# Films with (001) faces: calculated surface energy and mean nearest-neighbour distance

The table below lists the surface energy and mean nearest-neighbour distance of 17 films with (001) faces, calculated with r2SCAN in VASP 6.6.1.

| crystal | crystal structure | film | surface energy (J/m²) | mean nearest-neighbour distance (Å) |
|---|---|---|---|---|
| CsI3(001) | Pnma | 5.0 Å | 0.1 | 3.155 |
| KSbS2(001) | C2/c | 14.6 Å | 0.2 | 2.614 |
| AgCl(001) | rock salt | 13.6 Å | 0.2 | 2.748 |
| In(001) | I-43d | 7.3 Å | 0.4 | 3.132 |
| Yb(001) | fcc | 16.1 Å | 0.5 | 3.799 |
| In2Ni3Sb2(001) | C2/m | 5.0 Å | 0.5 | 2.549 |
| Cd3Se2S(001) | Immm | 11.8 Å | 0.6 | 2.686 |
| NiAuSn(001) | I4/mmm | 6.3 Å | 0.7 | 2.653 |
| CuAg(001) | P2_1/m | 6.0 Å | 1.2 | 2.527 |
| Pd4Se(001) | P-42_1c | 8.5 Å | 1.3 | 2.458 |
| CoNiSi2(001) | P2_1 | 13.3 Å | 1.4 | 2.296 |
| In3Ru(001) | P4_2/mnm | 7.2 Å | 1.4 | 2.675 |
| NbC(001) | rock salt | 11.1 Å | 1.5 | 2.184 |
| HfN(001) | rock salt | 13.5 Å | 1.6 | 2.202 |
| TaNO(001) | P2_1/c | 7.7 Å | 1.8 | 1.944 |
| SnO2(001) | P4_2/mnm | 6.4 Å | 2.0 | 1.984 |
| TiSi(001) | Pnma | 7.4 Å | 2.6 | 2.450 |

In this set, a higher surface energy generally comes with a smaller mean nearest-neighbour distance, although the relation is not strict. Compare Yb(001) and KSbS2(001). The surface energy of Yb(001) (0.5 J/m²) is higher than that of KSbS2(001) (0.2 J/m²), but the mean nearest-neighbour distance of Yb(001) (3.799 Å) is larger than that of KSbS2(001) (2.614 Å). At the two ends of the mean nearest-neighbour distance range stand Yb(001), at the top with 3.799 Å, and TaNO(001), at the bottom with 1.944 Å.